### Table of crystals of three elements with their band gaps

For 8 crystals of three elements, the table gives band gaps. Everything in it was computed with PBEsol+U in VASP. The crystal structures were relaxed beforehand with a different method, PBEsol. The mean atomic mass column comes straight from the formula, not from the calculations.

| crystal | mean atomic mass (u) | band gap (eV) |
|---|---|---|
| ZrHfO4 (P2_1/m) | 56 | 4.5 |
| ScFeO3 (R32) | 30 | 2.7 |
| MnCd2Te3 (Cm) | 110 | 1.2 |
| Ag2AuCl3 (Cmcm) | 87 | 0.2 |
| TiIr3O8 (C2/m) | 63 | 0.0 |
| EuAl3Pt (I4mm) | 86 | 0.0 |
| TiVO4 (I-4m2) | 27 | 0.0 |
| LaZnTl (P6_3/mmc) | 136 | 0.0 |

The 4 crystals that contain oxygen have a mean band gap of 1.8 eV. The rest come to 0.3 eV. Comparing the band gap with the mean atomic mass across the table, there is no clear pattern.